Computed band gaps for crystals that contain oxygen

Calculations with PBE, carried out in VASP, provided the band gaps of the 15 crystals that contain oxygen given in the table. Prior to these calculations, all structures had been relaxed with PBEsol. The column for the mean atomic mass contains no calculated results, since this quantity is determined by the formula.

| crystal | structure | mean atomic mass (u) | band gap (eV) |
|---|---|---|---|
| SnSiO4 | P2_1 | 35 | 3.2 |
| BaCe2SnO6 | R3 | 63 | 1.4 |
| HfO2 | P4_2/mnm | 70 | 4.0 |
| Zr2SiSnO8 | Cmm2 | 38 | 2.9 |
| NbWO4 | Cmmm | 57 | 0.0 |
| Ba2TiSnO6 | Pmm2 | 54 | 2.2 |
| Ti3CO8 | R3m | 24 | 2.7 |
| ZrSnO3 | R3m | 52 | 2.8 |
| YScNb2O8 | P2 | 37 | 3.3 |
| SnCO4 | P2 | 32 | 1.8 |
| Ce2AlBiO6 | P4/mmm | 61 | 0.0 |
| RbLaTiNbO6 | F-43m | 46 | 0.0 |
| BaSrHf2O6 | Fm-3m | 68 | 3.7 |
| Ge2CO6 | C2 | 28 | 3.7 |
| HfSi2GeO8 | I-4m2 | 36 | 1.6 |

When the crystals are compared by mean atomic mass, no consistent trend in the band gap is observed. It should be kept in mind that these calculations give no indication of whether all of the crystals can be prepared. Some of them exist only on paper.